Calculated ionisation energy, band gap and electron affinity are given here for 11 sheets that contain tellurium. The method is PBE, and the program is GPAW. These calculations start from structures relaxed with rev-vdW-DF2.

| crystal | form | ionisation energy (eV) | band gap (eV) | electron affinity (eV) |
|---|---|---|---|---|
| VTe2 | single layer | 5.016 | 0.24 | 4.774 |
| CdPTe3 | 2 layers | 4.964 | 0.61 | 4.353 |
| SnSb2Te4 | single layer | 4.896 | 0.65 | 4.242 |
| PbSb2Te4 | parallel, Te over Sb | 4.804 | 0.50 | 4.302 |
| SnBiSbTe4 | 2 layers | 4.771 | 0.43 | 4.344 |
| Sb4Te3Se3 | 2 layers | 4.757 | 0.37 | 4.388 |
| GaTe | 3 layers | 4.746 | 0.69 | 4.060 |
| WMoTe4 | 2 layers | 4.729 | 0.99 | 3.739 |
| GeBi2Te4 | parallel, Te over a deeper Te | 4.632 | 0.70 | 3.936 |
| WTe2 | 4 layers | 4.433 | 0.92 | 3.513 |
| GeSnSb4Te8 | 2 layers | 4.378 | 0.40 | 3.977 |

The table shows a tendency. As the ionisation energy grows, the electron affinity mostly grows as well. One exception is SnSb2Te4. Its ionisation energy of 4.896 eV exceeds the 4.757 eV of Sb4Te3Se3. Its electron affinity, 4.242 eV, is nevertheless smaller than the 4.388 eV of Sb4Te3Se3. The ionisation energy ranges from 4.378 eV for GeSnSb4Te8 to 5.016 eV for VTe2.